**Crystals of space group R-3m compared by longitudinal speed of sound, Poisson's ratio, transverse speed of sound and elastic constant C12**

The table covers 6 crystals of space group R-3m. Each row gives longitudinal speed of sound, Poisson's ratio, transverse speed of sound and elastic constant C12 as calculated with PET-OMat-S, using UPET 0.3.1.

| crystal | longitudinal speed of sound (km/s) | Poisson's ratio | transverse speed of sound (km/s) | C12 (GPa) |
|---|---|---|---|---|
| Co3Pb2 | 3.0 | 0.328 | 1.5 | 65.67 |
| Pt4GeTe5 | 3.5 | 0.341 | 1.7 | 59.86 |
| Ta6V7 | 4.6 | 0.368 | 2.1 | 147.92 |
| SrHfN2 | 5.9 | 0.207 | 3.6 | 79.94 |
| Zr2Hf2VN5 | 6.6 | 0.261 | 3.7 | 146.45 |
| Ti3NbN4 | 8.7 | 0.284 | 4.8 | 166.57 |

As a rule, though not a strict one, a crystal with a higher elastic constant C12 also has a higher transverse speed of sound. Compare Co3Pb2 with Pt4GeTe5. The elastic constant C12 is 65.67 GPa for Co3Pb2 and 59.86 GPa for Pt4GeTe5. The transverse speed of sound is 1.5 km/s and 1.7 km/s. So Co3Pb2 has the higher elastic constant C12 and yet the lower transverse speed of sound. The elastic constant C12 hardly separates Ta6V7 (147.92 GPa) from Zr2Hf2VN5 (146.45 GPa), while the transverse speed of sound does: 2.1 km/s for Ta6V7, 3.7 km/s for Zr2Hf2VN5.